This table gives change in volume per atom, substitution energy and distance to the site's neighbours for 6 potassium-doped crystals that contain strontium. Calculations done in MACE at the MACE-MPA-0 level.

```
crystal	crystal structure	defect	change in volume (%)	substitution energy (eV)	mean distance to neighbours (Å)
SrRuO3	Imma	K-doped, cell of 30 atoms	-0.361	2.9	2.70
SrTl	P4/mmm	K-doped, +2.4% biaxial strain in the (001) plane, cell of 32 atoms	0.301	0.9	3.84
BaSr	CsCl type	K-doped, cell of 32 atoms	0.379	0.3	4.23
SrSc2O4	Cmcm	K-doped, cell of 42 atoms	0.861	3.2	2.65
BaSrCa2Sn2	Pmn2_1	K-doped, cell of 24 atoms	1.831	1.2	3.42
SrTiO3	I4/mcm	K-doped, cell of 40 atoms	5.895	12.2	2.34
```

Ranking by distance to the site's neighbours is ranking by substitution energy turned upside down, without exception. Substitution energy runs from 0.3 eV for K-doped BaSr up to 12.2 eV for K-doped SrTiO3. 3 crystals contain oxygen. Their mean substitution energy is 6.1 eV. The others average 0.8 eV.